**Films that contain nitrogen: calculated density of states near the Fermi level and work function**

Calculations with PBE in GPAW give the density of states near the Fermi level and work function listed below for 14 films that contain nitrogen. The structures entering these calculations were taken from an earlier relaxation with PBEsol.

```
crystal,crystal structure,film,DOS within 0.2 eV of the Fermi level (states/eV per atom),work function (eV)
TaNbN2(11-20),P-6m2,8.9 Å,0.369,4.00
Ti2N(110),I4_1/amd,4.4 Å,1.255,3.25
TiMoN(110),I4_1md,7.4 Å,0.832,3.48
InN(110),rock salt,11.5 Å,0.170,4.41
TiNbCN(110),P4/mmm,8.7 Å,0.404,3.29
CaN2(100),I4/mmm,10.6 Å,0.453,2.56
TaN(11-20),–,"7 Å, Ta at the surface",0.518,4.41
Ta3W2N5(10-10),–,"8 Å, W at the surface",0.750,4.48
WN(11-20),WC type,7.1 Å,0.612,4.53
TaNbCN(11-20),R3m,9.4 Å,0.456,3.89
TiVCN(11-20),R3m,5.9 Å,0.604,3.89
Ti2NCl(10-10),P-3m1,7.9 Å,0.576,4.58
HfN(001),rock salt,11.3 Å,0.320,2.25
TiN(110),rock salt,7.4 Å,0.496,3.08
```

The work function and the density of states near the Fermi level show no clear relation in this table.